### Crystals that contain gallium: calculated band gap and formation energy

For 8 crystals that contain gallium, the band gap and formation energy given below were obtained from PBE calculations performed with Quantum ESPRESSO. The values of the mean atomic mass derive from the formula of each crystal, not from the calculations.

| crystal | mean atomic mass (u) | band gap (eV) | formation energy (eV/atom) |
|---|---|---|---|
| Ga5As2PN2 (Cm) | 55.74 | 0.0 | -0.213 |
| Ga4In4Sb4AsP3 (P3m1) | 87.07 | 0.0 | -0.187 |
| Ga4SbAs2N (Pm) | 70.56 | 0.0 | -0.114 |
| GaIn2S3 (Immm) | 65.92 | 0.0 | -0.405 |
| Al2GaInSb4 (P-42m) | 90.69 | 0.3 | -0.148 |
| TaGaO4 (Cmc2_1) | 52.44 | 2.4 | -2.242 |
| ScAl2Ga2In3O12 (R3) | 38.74 | 2.5 | -2.152 |
| Al2GaB2N5 (R3m) | 21.53 | 2.9 | -0.774 |

Crystals with a larger band gap tend to have a lower mean atomic mass. An exception is Al2GaInSb4: its band gap (0.3 eV) is larger than that of Ga5As2PN2 (0.0 eV), yet its mean atomic mass (90.69 u) is higher than that of Ga5As2PN2 (55.74 u). For the 3 crystals that contain arsenic, the mean band gap amounts to 0.0 eV. The remaining crystals average 1.6 eV.